The volume per atom, formation energy, minimum direct gap and effective hole mass of crystals of three elements

Below you will find 14 crystals of three elements, each with its volume per atom, formation energy, minimum direct gap and effective hole mass. These numbers were calculated, not measured: the method is PBE+D3(BJ), and the program is VASP 6.6.1.

| crystal | volume per atom (Å³) | formation energy (eV/atom) | minimum direct gap (eV) | hole mass (mₑ) |
|---|---|---|---|---|
| Ga3P3H2 (R3m) | 17.24 | -0.2081 | 1.463 | 0.32 |
| As2Se2S (Cm) | 22.17 | -0.1526 | 0.842 | 0.34 |
| Pt3SnS8 (P-3m1) | 18.65 | -0.4868 | 0.351 | 0.43 |
| Sn5Se2S8 (P-3m1) | 23.10 | -0.4893 | 1.202 | 0.45 |
| Ca4BiI5 (I4/mmm) | 40.83 | -1.5947 | 1.669 | 0.52 |
| MgSnO2 (P4/nmm) | 14.45 | -1.8864 | 1.740 | 0.71 |
| Ca4PI5 (I4/mmm) | 38.55 | -1.6905 | 1.984 | 0.78 |
| W4Se7S (Cm) | 19.57 | -0.6011 | 1.200 | 0.81 |
| Mo2SeS3 (P-3m1) | 17.86 | -0.9176 | 1.582 | 0.85 |
| Mo2TeS3 (Pmn2_1) | 19.00 | -0.8066 | 1.107 | 0.91 |
| Sb4Se5S (Pmn2_1) | 26.04 | -0.2831 | 0.836 | 0.98 |
| MgPb3I8 (P2/m) | 39.82 | -1.0320 | 2.545 | 1.01 |
| AlPSe4 (I222) | 26.70 | -0.3235 | 1.296 | 1.16 |
| MoTeSe (Pmma) | 22.02 | -0.4629 | 0.802 | 1.54 |

Of all the crystals in the table, MgPb3I8 has the largest minimum direct gap, 2.545 eV, and Pt3SnS8 has the smallest, 0.351 eV. Crystals with a larger minimum direct gap mostly have a lower formation energy.

Ga3P3H2 and Pt3SnS8 go against this. With 1.463 eV, Ga3P3H2 has the larger minimum direct gap (for Pt3SnS8 it is 0.351 eV), but the formation energy of Ga3P3H2, -0.2081 eV/atom, is higher than that of Pt3SnS8, -0.4868 eV/atom. Averaged over the 3 crystals that contain iodine, the minimum direct gap is 2.066 eV. Over all the others, it is 1.129 eV.